**Computed volume per atom and maximum atomic spin moment of selected crystals that contain nickel**

We calculated the volume per atom and maximum atomic spin moment of 10 crystals that contain nickel with PBE, using VASP 6.6.1. The table shows the results.

```
crystal                volume per atom (Å³)  max. spin moment of an atom (μB)
Nb2V2Ni2C (I-4m2)                      13.0                              0.00
MnAlNiSn (F-43m)                       15.7                              3.35
Co2Ni2Pb3Sb9 (Cm)                      24.8                              0.00
Co2Ni2PdPt3 (Pmm2)                     13.4                              1.95
Ni3Pt5 (Cmm2)                          14.1                              0.87
Ta5Ni4P4 (I4/m)                        13.4                              0.00
ZrTa2Ni3Si6 (Immm)                     13.7                              0.00
Cr3Ni2Ge3C (P6_3/mcm)                  11.8                              0.73
Fe5Ni (P-3m1)                          11.8                              2.56
Mn3Ni9Ge4 (P4/mmm)                     11.9                              3.29
```

No clear connection between the maximum atomic spin moment and the volume per atom can be seen in this table.